# Band gaps in crystals that contain nitrogen, calculated values

The table holds 15 crystals that contain nitrogen. It lists their band gaps. VASP 6.6.1 was used to compute these with G0W0@PBE. The crystal structures were relaxed beforehand with PBEsol. The mean atomic mass is not a calculated result. It follows from the formula.

\begin{tabular}{lrrr}
\hline
crystal & structure & band gap (eV) & mean atomic mass (u) \\
\hline
Sr3SbN & Pm-3m & 0.511 & 79.73 \\
Sr2TiBr2N2 & I4/mmm & 0.954 & 58.70 \\
ScInN2 & Pmmn & 2.617 & 46.95 \\
GaIn2BN4 & P3m1 & 0.980 & 45.78 \\
BeCdNCl & P3m1 & 1.230 & 42.72 \\
Ga3AsN4 & P3m1 & 0.375 & 42.51 \\
ZnGeN2 & R-3m & 1.598 & 41.51 \\
ScGaN2 & P-4m2 & 2.951 & 35.67 \\
Al2InN3 & P-3m1 & 3.641 & 35.13 \\
ScAl2InN4 & P4mm & 1.875 & 33.72 \\
GaAl3N4 & P-43m & 4.754 & 25.84 \\
Al3GaB2N6 & P3m1 & 5.030 & 21.36 \\
ScB3N4 & P3m1 & 2.777 & 16.68 \\
AlB2N3 & I-4m2 & 4.585 & 15.10 \\
BN & wurtzite & 6.747 & 12.41 \\
\hline
\end{tabular}

Crystals with a higher mean atomic mass mostly have a smaller band gap. This is a tendency, not a strict rule. An exception: ScInN2 has a mean atomic mass of 46.95 u, above the 42.51 u of Ga3AsN4. Its band gap, 2.617 eV, is larger than the 0.375 eV of Ga3AsN4. ScGaN2 and ScAl2InN4 likewise go against the tendency. The mean atomic mass of ScGaN2 (35.67 u) is higher than that of ScAl2InN4 (33.72 u). Even so, the band gap of ScGaN2 (2.951 eV) is larger than that of ScAl2InN4 (1.875 eV). The band gap ranges from 0.375 eV to 6.747 eV. The low end is Ga3AsN4. The high end is BN. The mean band gap is 4.024 eV for the 5 crystals that contain boron. It is 2.051 eV for the others.